I calculated the distance to the site's neighbours and change in volume per atom of 9 point defects in crystals that contain silver with r2SCAN, using VASP, and the values are collected below.

| crystal | crystal structure | defect | mean distance to neighbours (Å) | change in volume (%) |
|---|---|---|---|---|
| Ag2F | CdI2 type | 25% H | 2.44 | -0.85 |
| AlAg | P3m1 | Li-doped, cell of 32 atoms | 2.89 | -0.51 |
| Ag | fcc | 3.7% Ba | 3.06 | 5.24 |
| AgSnSe2 | R-3m | 25% Ti | 2.66 | -1.81 |
| AlAgO2 | P6_3/mmc | Se-doped, cell of 32 atoms | 2.37 | 5.76 |
| Ag2PdO2 | Immm | 12.5% N | 2.10 | -0.52 |
| SrAgAs | P6_3/mmc | 12.5% Cd | 2.66 | 1.09 |
| Ag2HgSiSe2S2 | C2 | Br-doped, cell of 32 atoms | 2.30 | 3.47 |
| Ca2In8Ag | P4/mmm | Ge-doped, cell of 44 atoms | 3.28 | -0.54 |

Of all entries, Ge-doped Ca2In8Ag shows the largest distance to the site's neighbours, at 3.28 Å, while the smallest distance to the site's neighbours belongs to Ag2PdO2 with 12.5% N, at 2.10 Å. I find no clear link between the change in volume per atom and the distance to the site's neighbours in this set.